# Mean nearest-neighbour distance, work function and surface energy computed for films that contain silicon

The table listed the mean nearest-neighbour distance, work function and surface energy of 18 films that contain silicon, calculated with PBE in the unnamed code.

\begin{tabular}{lrrrrr}
\hline
crystal & crystal structure & film & mean nearest-neighbour distance (Å) & work function (eV) & surface energy (J/m²) \\
\hline
Si2Ge3Sn6Pb(100) & C2 & 19.9 Å & 2.680 & 4.443 & 0.7 \\
CaZrSi2(010) & Amm2 & 10.2 Å & 2.640 & 3.588 & 1.5 \\
WMoSi4(100) & Cmmm & 6.8 Å & 2.557 & 4.247 & 2.2 \\
ZrSi2(110) & Fddd & 8.8 Å & 2.552 & 3.889 & 2.0 \\
ZrTiSi4(110) & F222 & 8.6 Å & 2.543 & 3.969 & 2.0 \\
HfSi2(110) & Cmcm & 14.3 Å & 2.538 & 3.220 & 1.8 \\
ZrTiSi2(010) & Pmn2\_1 & 13.5 Å & 2.523 & 2.614 & 2.4 \\
GdPdRuSi2(100) & I-4m2 & 6.1 Å & 2.522 & 4.060 & 1.8 \\
SiGe2Pb(100) & Pmn2\_1 & 10.5 Å & 2.510 & 4.531 & 0.6 \\
Pd2SiGe(010) & Pmc2\_1 & 12.5 Å & 2.462 & 4.307 & 1.4 \\
IrSi(100) & Pnma & 8.4 Å & 2.389 & 4.986 & 2.5 \\
CoIrSiGe(100) & P2\_1 & 14.1 Å & 2.386 & 4.570 & 1.2 \\
CrCo2Si(110) & Heusler & 6.0 Å & 2.373 & 4.701 & 2.2 \\
NiPtSiGe(010) & Pmc2\_1 & 6.0 Å & 2.344 & 4.744 & 1.7 \\
CoNiSiGe(100) & P2\_1 & 13.7 Å & 2.312 & 4.684 & 1.1 \\
CoNiSi3Ge(11-20) & R3m & 3.9 Å & 2.311 & 4.589 & 1.3 \\
CoNiSi2(110) & Pmm2 & 4.4 Å & 2.305 & 4.895 & 1.3 \\
Ni6MoSi6(10-11) & P6/mmm & 3.7 Å & 2.249 & 4.713 & 1.7 \\
\hline
\end{tabular}

IrSi(100) showed the highest surface energy in the table (2.5 J/m²), while the lowest surface energy, 0.6 J/m², was found for SiGe2Pb(100). The surface energy and the mean nearest-neighbour distance showed no evident connection among these crystals.